### Calculated formation energy and mean nearest-neighbour distance for crystals of space group C2/m

This log entry collects the formation energy and mean nearest-neighbour distance of 7 crystals of space group C2/m, calculated at the SevenNet-0 level in SevenNet 0.13.0. The column for mean atomic mass is fixed by each formula and was not calculated.

```
crystal   mean atomic mass (u)  formation energy (eV/atom)  mean nearest-neighbour distance (Å)
Al5Si                     27.2                      0.0578                               2.7928
WMo5                     110.6                     -0.0139                               2.6759
Nb6C5                     56.1                     -0.5725                               2.1594
Mg2Bi2O7                  52.6                     -1.3958                               2.0542
Nb2O5                     38.0                     -2.5745                               1.8819
Sc2Si2O7                  23.5                     -3.2075                               1.7243
ZrO2                      41.1                     -3.3299                               2.0314
```

Of all entries, Al5Si comes out with the highest formation energy (0.0578 eV/atom) and ZrO2 with the lowest formation energy (-3.3299 eV/atom). Crystals with a higher formation energy tend to have a larger mean nearest-neighbour distance as well, though not in every case. An exception is Nb2O5 against ZrO2. Its formation energy is higher (-2.5745 eV/atom against -3.3299 eV/atom), yet its mean nearest-neighbour distance is smaller (1.8819 Å against 2.0314 Å). The 4 crystals that contain oxygen have a mean formation energy of -2.6269 eV/atom, against -0.1762 eV/atom for the rest.